Using r2SCAN as implemented in VASP 6.6.1, the gap between filled and empty levels, change in volume per atom and distance to the site's neighbours of 12 antimony-doped crystals that contain arsenic were calculated. The results are shown below.

| crystal | crystal structure | defect | gap between filled and empty levels (eV) | change in volume (%) | mean distance to neighbours (Å) |
|---|---|---|---|---|---|
| CaZn2As2 | P-3m1 | Sb-doped, cell of 30 atoms | 0.000 | 3.8 | 2.85 |
| InAs | zinc blende | Sb-doped, cell of 32 atoms | 0.240 | 1.8 | 2.78 |
| RbZn4As3 | P4/mmm | Sb-doped, cell of 32 atoms | 0.190 | 1.6 | 2.75 |
| MgSnAs2 | I-42d | Sb-doped, cell of 32 atoms | 0.000 | 2.5 | 2.75 |
| CdAs2 | I4_122 | Sb-doped, cell of 24 atoms | 0.563 | 1.5 | 2.74 |
| ZnSiAs2 | I-42d | Sb-doped, cell of 32 atoms | 0.000 | 2.8 | 2.67 |
| In2CuAsSe2 | I-4m2 | Sb-doped, cell of 30 atoms | 0.000 | 1.4 | 2.66 |
| Ga3InAs4 | P3m1 | Sb-doped, cell of 48 atoms | 0.274 | 1.0 | 2.62 |
| Al4GaInAs6 | C222 | Sb-doped, cell of 24 atoms | 1.507 | 2.2 | 2.62 |
| AlAs | wurtzite | Sb-doped, cell of 48 atoms | 2.023 | 1.1 | 2.61 |
| Al2GaAs3 | P3m1 | Sb-doped, cell of 24 atoms | 1.313 | 2.1 | 2.59 |
| CoAsS | P2_13 | Sb-doped, cell of 24 atoms | 0.999 | 2.0 | 2.43 |

As a rule, though with some exceptions, the crystals with the larger distances to the site's neighbours have the smaller gaps between filled and empty levels. Sb-doped InAs goes against this trend. Its distance to the site's neighbours is larger than that of Sb-doped ZnSiAs2, 2.78 Å against 2.67 Å. Yet its gap between filled and empty levels is larger, 0.240 eV against 0.000 eV. Likewise, Sb-doped RbZn4As3 has a larger distance to the site's neighbours than Sb-doped In2CuAsSe2 (2.75 Å and 2.66 Å), and yet the gap between filled and empty levels of Sb-doped RbZn4As3, 0.190 eV, is larger than that of Sb-doped In2CuAsSe2, 0.000 eV. Among the 3 crystals that contain aluminium, the gap between filled and empty levels averages 1.614 eV, while the others average 0.252 eV.